### Crystals of space group Pmmn: bulk modulus, Young's modulus and transverse speed of sound

For 15 crystals of space group Pmmn, the bulk modulus, Young's modulus and transverse speed of sound were calculated with MACE-MPA-0 in MACE and are given below.

| crystal | bulk modulus (GPa) | Young's modulus (GPa) | transverse speed of sound (km/s) |
|---|---|---|---|
| LiSbSe2 | 30.84 | 45.84 | 1.9 |
| RbNaO2 | 31.94 | 34.27 | 2.0 |
| Pb2SeS | 46.61 | 57.77 | 1.7 |
| Cu3Sn | 108.19 | 96.01 | 2.0 |
| ScBO3 | 129.27 | 87.01 | 3.1 |
| MgCo2O4 | 154.41 | 176.05 | 3.7 |
| HfNb3Ge4 | 158.76 | 132.01 | 2.3 |
| Ni3Si2Ge | 163.23 | 165.81 | 3.0 |
| FePd3 | 165.02 | 136.76 | 2.2 |
| SiGeSn2O8 | 192.02 | 254.42 | 4.1 |
| CrNi3 | 200.61 | 258.92 | 3.4 |
| SiGe2SnO8 | 211.12 | 311.27 | 4.6 |
| TiSiGe2O8 | 218.85 | 344.20 | 5.2 |
| Ru3Sb | 233.56 | 187.29 | 2.4 |
| ZrNbC2 | 296.77 | 446.79 | 5.0 |

ZrNbC2 has the highest bulk modulus in the table (296.77 GPa), and LiSbSe2 has the lowest bulk modulus (30.84 GPa). Where the Young's modulus is higher, the bulk modulus is usually higher too. The trend does not hold for MgCo2O4 compared with FePd3. With a Young's modulus of 176.05 GPa against 136.76 GPa, MgCo2O4 still has the lower bulk modulus, 154.41 GPa against 165.02 GPa. Likewise, CrNi3 has a higher Young's modulus than Ru3Sb (258.92 GPa vs. 187.29 GPa) but the lower bulk modulus of the two (200.61 GPa vs. 233.56 GPa).

These calculations do not show whether all of these crystals can be made. Some exist only on paper.